For 12 crystals of space group P3m1 I have put together the minimum direct gap and effective electron mass below. None of these numbers are measured. They come from PBEsol calculations run in FLEUR. I should add that the mean atomic mass was not calculated in the runs. You get it from the formula alone.

```
crystal    minimum direct gap (eV)  mean atomic mass (u)  electron mass (mₑ)
YGaO3                          1.4                    41               0.271
Ca2PI                          2.1                    60               0.742
Ga3AsP2                        1.2                    58               0.087
Ga3AlN4                        2.3                    37               0.204
ZnBeCdSe3                      1.1                    71               0.114
YScGaN3                        1.7                    41               0.350
YGaN2                          1.1                    47               0.142
AlGa2P3                        1.9                    43               0.360
YInO3                          2.0                    50               0.301
LaScO3                         3.8                    46               1.017
La2LuYO6                       4.1                    64               1.043
MgBeO2                         4.5                    16               0.414
```

Among the 5 crystals that contain oxygen, the minimum direct gap averages 3.2 eV, while the other crystals average 1.6 eV. The minimum direct gap and the effective electron mass mostly move together in this table, with a larger minimum direct gap usually meaning a larger effective electron mass. The tendency does not hold for Ga3AlN4 and YScGaN3. Although Ga3AlN4 has a larger minimum direct gap (2.3 eV against 1.7 eV), its effective electron mass (0.204 mₑ) is smaller than that of YScGaN3 (0.350 mₑ).